### Calculated effective electron masses of crystals that contain oxygen

Table 1 gives calculated values of effective electron masses for 13 crystals that contain oxygen. The calculations used SCAN and were run in VASP 6.6.1. The crystal structures were relaxed beforehand with r2SCAN. Unlike the other columns, the mean atomic mass comes from the formula alone.

| crystal | mean atomic mass (u) | electron mass (mₑ) |
|---|---|---|
| ZrHfTi2O8 (P422) | 41.12 | 3.3 |
| TiSiO4 (P2) | 23.32 | 1.8 |
| Hf3TiO8 (Cmmm) | 59.28 | 1.5 |
| NiWO4 (P2/c) | 51.09 | 1.0 |
| BaHf2PbO6 (P4/mmm) | 79.75 | 0.8 |
| Zr3Si4SnS2O14 (Pm) | 33.03 | 0.8 |
| Si2SnO6 (C222) | 30.10 | 0.6 |
| HfSiGeO6 (P2) | 41.69 | 0.6 |
| Si2GeO6 (C222) | 24.98 | 0.5 |
| Ba2TiSnO6 (P4/mmm) | 53.72 | 0.4 |
| LaAl2BiO6 (I-42m) | 49.78 | 0.3 |
| Ga8GeSnO16 (P-1) | 38.66 | 0.3 |
| SrSn2PbO6 (P4/mmm) | 62.82 | 0.3 |

A mean effective electron mass of 1.8 mₑ is found for the 4 crystals that contain titanium. The other crystals give a mean of 0.6 mₑ. The effective electron mass and the mean atomic mass do not appear to be related in any clear way in these data.